Calculations with PET-OMAD-S in UPET were carried out for 19 crystals of space group I-4m2, and the resulting bulk modulus and elastic constant C33 are tabulated below. The mean atomic mass is not a result of the calculations but follows directly from the chemical formula.

```
crystal,mean atomic mass (u),bulk modulus (GPa),C33 (GPa)
Ga5BiSb4,104.46,46.4,67.5
Al5BiSb4,83.09,49.5,74.5
Cd5Se4S,91.00,52.8,64.0
MgCd4SeS4,68.12,57.2,66.5
Ga5SbAs4,77.01,58.8,90.7
Al2Ga2InAs5,68.28,62.9,92.0
Ga2InP3,57.86,72.4,105.9
AlIn2As2N,70.08,77.3,106.3
Zn4BeS5,43.08,79.1,115.3
Si9C,26.48,101.2,170.9
AlCu2IN2,51.50,132.6,145.8
NbGeO4,38.26,140.7,200.9
Hf2Ti2CN,79.79,155.6,199.3
Hf4CN,123.33,163.0,254.7
YScAl2Ga4N8,36.17,163.9,215.9
Ti2Mo2CN,52.28,185.7,179.4
TiWC,81.24,208.0,230.0
NbWO4,56.79,209.9,309.2
B3PN2,15.24,260.1,583.3
```

At one end of the range lies B3PN2, whose elastic constant C33 of 583.3 GPa is the highest in the table. At the other end lies Cd5Se4S, with 64.0 GPa. As a rule, though not without exceptions, the elastic constant C33 is higher for those crystals whose bulk modulus is higher.

An exception to this is found in Cd5Se4S and Ga5BiSb4. The bulk modulus of Cd5Se4S is higher (52.8 GPa against 46.4 GPa), yet its elastic constant C33 is lower, at 64.0 GPa compared with 67.5 GPa. Averaged over the 3 crystals that contain antimony, the elastic constant C33 comes to 77.6 GPa, against 190.0 GPa for the crystals that do not.